This entry covers 13 crystals that contain tellurium. Their band gap, volume per atom and Young's modulus come from rVV10 calculations run in the unnamed code.

```
crystal            band gap (eV)  volume per atom (Å³)  Young's modulus (GPa)
W4TeSe7 (Cm)                 0.9                22.056                  80.51
Sc2GeTe4 (R-3m)              0.7                30.108                  48.81
WMoTe2Se2 (P-6m2)            0.7                23.852                  73.91
MoTeSe (P-3m1)               0.4                23.898                  69.10
GeSnTe2 (Pmc2_1)             0.3                31.951                  31.12
Bi2Te2Se (Cm)                0.3                34.623                  39.18
TiMo3Te8 (P-6m2)             0.0                27.006                  52.85
PtTeO (P3m1)                 0.0                17.375                  44.74
Hf3Te5Se (R3)                0.0                30.635                  47.34
Sn2Te3S (Fmm2)               0.0                34.840                  20.05
Re4Te5S3 (P3m1)              0.0                22.618                  45.45
MoTeSe (Pmn2_1)              0.0                24.869                  56.30
Ge3Sn5Te4 (Cm)               0.0                34.397                  37.67
```

Of all the crystals listed, W4TeSe7 comes out with the highest Young's modulus (80.51 GPa), while Sn2Te3S has the lowest (20.05 GPa). The Young's modulus mostly falls as the volume per atom rises. MoTeSe (Pmn2_1) and PtTeO go against this: MoTeSe (Pmn2_1) has a volume per atom of 24.869 Å³ and PtTeO one of 17.375 Å³, but the Young's modulus is 56.30 GPa for MoTeSe (Pmn2_1) and 44.74 GPa for PtTeO, so that of MoTeSe (Pmn2_1) is higher. The 3 crystals that contain tin have a mean Young's modulus of 29.61 GPa, the others one of 55.82 GPa.